## Crystals that contain silicon: volume per atom, effective electron mass and shear modulus

Calculations with r2SCAN+rVV10 in the unnamed plane-wave code supply the volume per atom, effective electron mass and shear modulus of 9 crystals that contain silicon, and these values make up the table below.

| crystal | structure | volume per atom (Å³) | electron mass (mₑ) | shear modulus (GPa) |
|---|---|---|---|---|
| SiPbS4 | P-4m2 | 23.827 | 0.2 | 16 |
| Ba2SiN2Cl2 | C2/m | 25.827 | 0.5 | 13 |
| Si3Ge2SnC6 | P-62m | 15.636 | 0.4 | 48 |
| TiSiS4 | P-4m2 | 22.123 | 1.8 | 18 |
| SiGeS4 | P-4m2 | 21.520 | 0.4 | 21 |
| MgSiAsP | I2_12_12_1 | 21.909 | 0.3 | 34 |
| SiSnS4 | P-4m2 | 23.276 | 0.3 | 18 |
| MgSiO3 | R3c | 8.319 | 0.4 | 158 |
| Sr2SiN2Cl2 | C2/m | 22.376 | 0.5 | 17 |

The shear modulus is highest for MgSiO3, which reaches 158 GPa, and lowest for Ba2SiN2Cl2, which has 13 GPa. A higher shear modulus is generally accompanied by a smaller volume per atom in this table. One exception is MgSiAsP. Its shear modulus of 34 GPa exceeds the 21 GPa of SiGeS4, while its volume per atom, at 21.909 Å³, is larger than that of SiGeS4, at 21.520 Å³. Consider the series SiGeS4 21 GPa, SiSnS4 18 GPa, SiPbS4 16 GPa. Only one element is exchanged, moving down a group, and the shear modulus decreases with every step.